### Calculated values of formation energy, density of states near the Fermi level, volume per atom and band gap across crystals of space group P-6m2 that contain oxygen

We compute the formation energy, density of states near the Fermi level, volume per atom and band gap of 11 crystals of space group P-6m2 that contain oxygen with PBEsol, using the unnamed code, and collect the results in the table below.

```
crystal    formation energy (eV/atom)  DOS within 0.2 eV of the Fermi level (states/eV per atom)  volume per atom (Å³)  band gap (eV)
In2CdSnO6                       −1.34                                                       0.10                13.729          0.000
TaVCO                           −0.87                                                       0.66                11.512          0.000
In2CdGeO6                       −1.35                                                       0.08                13.036          0.000
In2CuSnO6                       −1.29                                                       0.21                12.481          0.000
Y2MnCrO6                        −2.68                                                       0.25                12.240          0.000
Y2CoNiO6                        −2.20                                                       0.70                11.814          0.000
HfIn2CdO6                       −1.82                                                       0.11                13.732          0.000
Y2MnCoO6                        −2.45                                                       0.44                12.006          0.000
Y2AlCoO6                        −2.76                                                       0.39                11.728          0.000
Y2CrCoO6                        −2.45                                                       0.63                11.981          0.000
Y2MnFeO6                        −2.55                                                       0.29                12.246          0.000
```

The largest volume per atom belongs to HfIn2CdO6 (13.732 Å³) and the smallest volume per atom to TaVCO (11.512 Å³). A larger volume per atom mostly goes with a lower density of states near the Fermi level in this set. HfIn2CdO6 and In2CdGeO6 illustrate a departure: the volume per atom is 13.732 Å³ for HfIn2CdO6 and 13.036 Å³ for In2CdGeO6, but the density of states near the Fermi level of HfIn2CdO6 (0.11 states/eV per atom) is higher than that of In2CdGeO6 (0.08 states/eV per atom). For the 3 entries that contain cadmium, the average volume per atom comes to 13.499 Å³, while the remaining entries average 12.001 Å³.

Measured band gaps are usually larger than those that PBEsol gives. Calculations of this kind leave open whether each of these crystals can be synthesised. Some of them exist only as computed structures.